We start from a table of 19 crystals of space group C2/m. The columns give the minimum direct gap and formation energy, which were obtained from rev-vdW-DF2 calculations run in Quantum ESPRESSO. The mean atomic mass is not a result of the calculations. It follows directly from the chemical formula.

```
crystal      mean atomic mass (u)  minimum direct gap (eV)  formation energy (eV/atom)
SnH4N2F2                       21                     3.07                       −1.03
AlTlBr4                        92                     2.89                       −1.20
Hg3Bi2S2Cl8                    91                     2.89                       −0.85
Zn3Bi2S2Cl8                    64                     2.74                       −1.01
Cd3Bi2S2Cl8                    74                     2.73                       −1.01
CdSnBr4                        92                     2.65                       −1.03
SnPbBr4                       108                     2.11                       −1.05
PtSn2S6                        69                     1.41                       −0.53
Ga2Se5                         76                     1.37                       −0.38
SnPS3                          49                     1.13                       −0.41
B3PN2                          15                     1.06                       −0.57
Pb2TeSe                       155                     0.85                       −0.43
GePSe3                         68                     0.85                       −0.14
PtSnSe3S                       97                     0.76                       −0.39
ZrSn3S8                        59                     0.71                       −0.77
Bi6Te3Se4S2                   134                     0.69                       −0.32
GeSnBi4S8                      92                     0.56                       −0.45
SnPSe3                         77                     0.51                       −0.21
GeSnBi4Se8                    119                     0.27                       −0.38
```

Here the two properties run against each other: where the minimum direct gap is larger, the formation energy is usually lower. An exception appears with Ga2Se5 and ZrSn3S8. Although Ga2Se5 has the larger minimum direct gap (1.37 eV against 0.71 eV), its formation energy of −0.38 eV/atom is higher than the −0.77 eV/atom of ZrSn3S8. In the sequence Zn3Bi2S2Cl8 2.74 eV, Cd3Bi2S2Cl8 2.73 eV, Hg3Bi2S2Cl8 2.89 eV, only one element is replaced by the next one down its group, but the minimum direct gap changes direction along the way.